This table contains 7 point defects in crystals that contain gallium together with their distance to the site's neighbours and gap between filled and empty levels. None of the values were taken from elsewhere, since I calculated all of them with HISS in the unnamed code.

\begin{tabular}{lrrrr}
\hline
crystal & crystal structure & defect & mean distance to neighbours (Å) & gap between filled and empty levels (eV) \\
\hline
NbGaO4 & P2/c & V-doped, cell of 48 atoms & 1.898 & 4.93 \\
Ga2O3 & C2/m & 8.33\% Ni & 1.956 & 3.32 \\
InGaZnO4 & R3m & Sb-doped, cell of 28 atoms & 2.269 & 2.21 \\
GaP & zinc blende & 12.5\% Na & 2.765 & 2.06 \\
GaAgO2 & Pna2\_1 & P-doped, cell of 32 atoms & 2.278 & 1.49 \\
GaIn3Sb4 & I-42m & B-doped, cell of 32 atoms & 2.347 & 0.79 \\
GaAs & Pa-3 & In-doped, cell of 32 atoms & 2.613 & 0.30 \\
\hline
\end{tabular}

Crystals with a larger distance to the site's neighbours mostly have a smaller gap between filled and empty levels, though this is a tendency and not a strict rule. For GaP with 12.5% Na and B-doped GaIn3Sb4, the relation is reversed. The distance to the site's neighbours of GaP with 12.5% Na is larger (2.765 Å against 2.347 Å), but its gap between filled and empty levels is larger (2.06 eV against 0.79 eV). Of all the crystals in the table, GaP with 12.5% Na has the largest distance to the site's neighbours (2.765 Å) and V-doped NbGaO4 the smallest (1.898 Å). If I only take the 4 crystals that contain oxygen, the mean distance to the site's neighbours is 2.100 Å. The other crystals give a mean of 2.575 Å.